The table below lists the maximum shift of a host atom, outward shift of the neighbours and defect formation energy of 7 zinc vacancies, all calculated with MACE-MPA-0 in MACE 0.3.16.

```
crystal	crystal structure	defect	max. shift of a host atom (Å)	mean outward shift of neighbours (Å)	defect formation energy (eV)
LiZn3	P6_3/mmc	Zn vacancy, cell of 23 atoms	0.114	0.0	0.777
Zn2SeS	R3m	Zn vacancy (next to 3 S and 1 Se), cell of 27 atoms	0.139	0.0	2.898
ZnTe	wurtzite	Zn vacancy, cell of 35 atoms	0.149	-0.1	1.999
Mg2ZnO3	Immm	Zn vacancy, +1.5% biaxial strain in the (001) plane, cell of 29 atoms	0.151	0.1	3.255
Zn2SnO4	spinel	Zn vacancy, cell of 27 atoms	0.210	0.1	5.017
MgZn5O6	P3m1	Zn vacancy (site 2 of 5), cell of 35 atoms	0.562	0.3	4.436
MgZnO2	Cm	Zn vacancy (site 2 of 3), cell of 35 atoms	0.577	0.3	4.075
```

As a rough rule in this table, the defect formation energy is higher for crystals whose maximum shift of a host atom is larger, although not every pair follows it. The trend breaks for the Zn vacancy in MgZnO2 relative to the Zn vacancy in Zn2SnO4, where a larger maximum shift of a host atom (0.577 Å rather than 0.210 Å) comes with a defect formation energy that is lower, namely 4.075 eV rather than 5.017 eV.

All defects here are neutral, with energies given for atoms exchanged with the pure elements.